Below are the effective electron mass and band gap of 8 crystals that contain sulfur, all calculated with PBEsol using GPAW. I took the structures from an earlier relaxation with r2SCAN+D3(BJ).

| crystal | electron mass (mₑ) | band gap (eV) |
|---|---|---|
| Ga2In2Se3S (P3m1) | 0.119 | 0.59 |
| Mo3TeSeS4 (Cm) | 0.638 | 0.79 |
| Mo4Se7S (Cm) | 0.620 | 0.84 |
| MoS2 (R3m) | 0.655 | 0.84 |
| Hf3SeS5 (R3) | 0.550 | 0.85 |
| Ga3In5S8 (P3m1) | 0.165 | 0.85 |
| HfS2 (CdI2 type) | 0.573 | 0.90 |
| GaInS2 (R3m) | 0.165 | 0.95 |

There is no clear trend linking the band gap to the effective electron mass in these results. The band gap is largest for GaInS2 (0.95 eV) and smallest for Ga2In2Se3S (0.59 eV). MoS2 and Ga3In5S8 have nearly the same band gap (0.84 eV and 0.85 eV) but clearly different values of the effective electron mass (0.655 mₑ and 0.165 mₑ). The mean band gap is 0.77 eV for the 4 crystals that contain selenium and 0.89 eV for all other crystals in the table.